### On the maximum atomic spin moment and maximum gap near the Fermi level of point defects in crystals that contain aluminium

What follows is a table of 7 point defects in crystals that contain aluminium together with their maximum atomic spin moment and maximum gap near the Fermi level. The values are not measured but calculated, using mBJ as implemented in VASP. The crystal structures used here had been relaxed beforehand with PBEsol.

| crystal | crystal structure | defect | max. spin moment of an atom (μB) | max. gap near the Fermi level (eV) |
|---|---|---|---|---|
| ScAlN2 | Cm | Fe-doped, +1.5% biaxial strain in the (10-10) plane, cell of 36 atoms | 3.842 | 2.057 |
| Al2AsP | R3m | Ge-doped, −1.2% biaxial strain in the (0001) plane, cell of 28 atoms | 0.154 | 1.683 |
| KAlGeO4 | P31c | Bi-doped, cell of 42 atoms | 0.282 | 3.350 |
| Al2BP3 | I-4m2 | P interstitial, cell of 31 atoms | 0.252 | 0.533 |
| Al2CoO4 | spinel | Mn-doped, cell of 28 atoms | 4.462 | 4.093 |
| Al2SbP | P-4m2 | Al-on-Sb antisite, cell of 32 atoms | 0.151 | 0.341 |
| AlGaO3 | R32 | 12.5% Ge | 0.459 | 4.130 |

Of the crystals listed, AlGaO3 with 12.5% Ge has the largest maximum gap near the Fermi level, 4.130 eV, and the Al-on-Sb antisite in Al2SbP the smallest, at 0.341 eV. A tendency can be seen between the two properties, in that a larger maximum atomic spin moment usually comes with a larger maximum gap near the Fermi level. Compare Fe-doped ScAlN2 and Bi-doped KAlGeO4. Although the maximum atomic spin moment of Fe-doped ScAlN2 is larger (3.842 μB against 0.282 μB), its maximum gap near the Fermi level (2.057 eV) is smaller than the 3.350 eV of Bi-doped KAlGeO4. A mean maximum gap near the Fermi level of 3.858 eV is found for the 3 crystals that contain oxygen, and of 1.153 eV for the rest.